This table covers 7 sheets that contain selenium. For each crystal it gives the energy above the bulk, band gap, ionisation energy and layer spacing. The values come from calculations with LDA, run in SIESTA.

| crystal | form | energy above the bulk (J/m²) | band gap (eV) | ionisation energy (eV) | layer spacing (Å) |
|---|---|---|---|---|---|
| Y2Se3 | 3 layers | 0.18 | 1.66 | 6.66 | 9.408 |
| Ti2Tl2AsPSe10 | 2 layers | 0.26 | 0.71 | 5.84 | 5.623 |
| WTeSe | 2 layers | 0.30 | 1.10 | 5.12 | 6.715 |
| HfSe2 | 2 layers | 0.31 | 0.31 | 5.56 | 5.963 |
| As2Se3 | 3 layers | 0.32 | 0.31 | 5.37 | 9.019 |
| WSe2 | 4 layers | 0.35 | 0.95 | 5.10 | 6.346 |
| PtSeS | 2 layers | 0.46 | 0.37 | 5.25 | 4.859 |

No crystal in the table has an ionisation energy above that of Y2Se3, which is 6.66 eV. None has an ionisation energy below that of WSe2, which is 5.10 eV. Crystals with a higher energy above the bulk mostly have a lower ionisation energy. As2Se3 and WTeSe form an exception. As2Se3 has the higher energy above the bulk of the two, with 0.32 J/m² against 0.30 J/m². Its ionisation energy, however, is higher, with 5.37 eV against 5.12 eV.